For 17 crystals of four elements, I give the density and mean nearest-neighbour distance below. These are calculated values, obtained with WC as implemented in ABINIT. The mean atomic mass is not a calculated result. It follows directly from the formula.

```
crystal,structure,density (g/cm³),mean nearest-neighbour distance (Å),mean atomic mass (u)
LiCdPtSn,F-43m,10.380,2.82,108.28
LiInPtSn,F-43m,10.065,2.86,108.89
LiAlPtSn,F-43m,8.934,2.76,86.93
LiMgPtSn,F-43m,8.614,2.79,86.26
LiHfAlPd,F-43m,8.578,2.72,79.71
BaSrHf2O6,P4/mmm,8.005,2.23,67.79
SrHfSb2Te2,P4mm,7.649,3.05,127.47
SrHfSb2Se2,P4mm,7.373,2.85,111.26
Nb3Au2TeS6,P-62m,7.343,2.44,82.72
Ba2ZrTiO6,Fm-3m,6.253,2.17,50.97
LiZrAlPd,F-43m,6.121,2.73,57.89
Nb3Ag2TeS6,Amm2,5.923,2.47,67.87
BaSrZr2O6,P4/mmm,5.816,2.24,50.34
LiTiAlPd,F-43m,5.506,2.64,47.05
Sr2ZrTiO6,Fm-3m,5.293,2.13,41.03
AlGa2SbAs2,P3m1,4.882,2.49,73.01
AlGa2As2P,P3m1,4.386,2.41,57.87
```

The mean nearest-neighbour distance and the mean atomic mass tend to rise together in this table. Compare LiZrAlPd with Nb3Au2TeS6: LiZrAlPd has the larger mean nearest-neighbour distance (2.73 Å versus 2.44 Å), but a mean atomic mass (57.89 u) that is lower than that of Nb3Au2TeS6 (82.72 u). Likewise, LiTiAlPd and BaSrHf2O6 do not follow the pattern. The larger mean nearest-neighbour distance belongs to LiTiAlPd (2.64 Å vs. 2.23 Å for BaSrHf2O6), while the mean atomic mass of LiTiAlPd, 47.05 u, is lower than that of BaSrHf2O6, 67.79 u. For mean nearest-neighbour distance, the range runs from 2.13 Å for Sr2ZrTiO6 up to 3.05 Å for SrHfSb2Te2.